# Calculated band gaps of crystals of space group C2

We ran HSE06 calculations in the unnamed plane-wave code for 9 crystals of space group C2 and report their band gaps in the following table. The geometries used here come from an earlier relaxation with PBEsol. Unlike the other columns, the mean atomic mass is simply worked out from the formula.

```
crystal       band gap (eV)  mean atomic mass (u)
YScSi2O7               6.74                    27
GeC3O8                 6.31                    20
Hf3GeO8                6.01                    61
RbCuH2O2               4.08                    31
NaCuH2O2               3.64                    20
Rb2Ag2SiGeO6           2.82                    49
Cd2Si2Sb3P             1.12                    85
Au5Sn                  0.00                   184
In5Sn                  0.00                   115
```

Splitting the table helps here: 6 crystals contain oxygen, with a mean band gap of 4.93 eV, while the other crystals average 0.37 eV. In most cases, the crystal with the larger band gap has the lower mean atomic mass. Against the tendency, the mean atomic mass of Hf3GeO8 is higher than that of NaCuH2O2 (61 u against 20 u), even though Hf3GeO8 has the larger band gap (6.01 eV against 3.64 eV).